### Table of band gap, effective hole mass and effective electron mass for crystals that contain lithium

The table holds the band gap, effective hole mass and effective electron mass of 7 crystals that contain lithium. All values are my own calculations with mBEEF, run in VASP 6.6.1.

| crystal | structure | band gap (eV) | hole mass (mₑ) | electron mass (mₑ) |
|---|---|---|---|---|
| Li4SnO4 | Cmcm | 3.36 | 1.74 | 0.58 |
| LiAlS2 | P6_3/mmc | 2.70 | 0.81 | 0.50 |
| LiGaSnS4 | I-4 | 2.82 | 0.79 | 0.51 |
| LiGaSeS | I2_12_12_1 | 3.30 | 0.65 | 0.38 |
| LiGaSe2 | I-42d | 2.82 | 0.54 | 0.33 |
| NaLi2P | Heusler | 2.18 | 0.42 | 0.33 |
| NaLi2As | Heusler | 1.79 | 0.34 | 0.31 |

As a rule, a larger effective hole mass goes with a larger effective electron mass in this table. An exception I find is LiAlS2, whose effective hole mass (0.81 mₑ) is larger than that of LiGaSnS4 (0.79 mₑ) while its effective electron mass (0.50 mₑ) is smaller than that of LiGaSnS4 (0.51 mₑ).